Calculations with PBEsol in GPAW were carried out for 13 point defects in crystals that contain tantalum, and the resulting density of states near the Fermi level and defect formation energy are collected below.

```
crystal    crystal structure                                                     defect  DOS within 0.4 eV of the Fermi level (states/eV per atom)  defect formation energy (eV)
Ta                       bcc                          Ta interstitial, cell of 33 atoms                                                       1.02                           7.0
Ta2V3Mn                 R-3m                                V vacancy, cell of 23 atoms                                                       0.86                           3.6
TaV4Mo                 F-43m                        Mo-on-Ta antisite, cell of 24 atoms                                                       0.68                           0.5
TiTaNb2C2               P3m1                        Nb-on-Ta antisite, cell of 24 atoms                                                       0.61                           0.1
Ti3TaSi4                Pmmm                        Si-on-Ta antisite, cell of 32 atoms                                                       0.57                           0.7
TaNbN                   P3m1                        Nb-on-Ta antisite, cell of 27 atoms                                                       0.43                           0.0
TaMnAl10                P312                 Al vacancy (site 2 of 5), cell of 35 atoms                                                       0.40                           1.5
Ta4GaSe8               F-43m          Ga-on-Se antisite (3-fold site), cell of 26 atoms                                                       0.39                           2.9
ZrHfTa2O8                 Pm  O vacancy (next to 1 Hf, 1 Ta and 2 Zr), cell of 23 atoms                                                       0.36                           5.5
Ta2NbC3                P-3m1                        Nb-on-Ta antisite, cell of 24 atoms                                                       0.32                           0.0
HfTa2C3                P-3m1                        Ta-on-Hf antisite, cell of 48 atoms                                                       0.27                           0.8
Ta2Nb3N5               P-6m2                 Nb vacancy (site 1 of 2), cell of 39 atoms                                                       0.23                           4.1
Ta2NbN3                 Amm2                        Ta-on-Nb antisite, cell of 30 atoms                                                       0.11                           0.1
```

For the crystals listed, the defect formation energy shows no clear dependence on the density of states near the Fermi level. Averaged over the 3 crystals that contain carbon, the defect formation energy is 0.3 eV. For the remaining crystals the average is 2.6 eV. Defect energies are given for neutral defects, with atoms exchanged with the pure elements.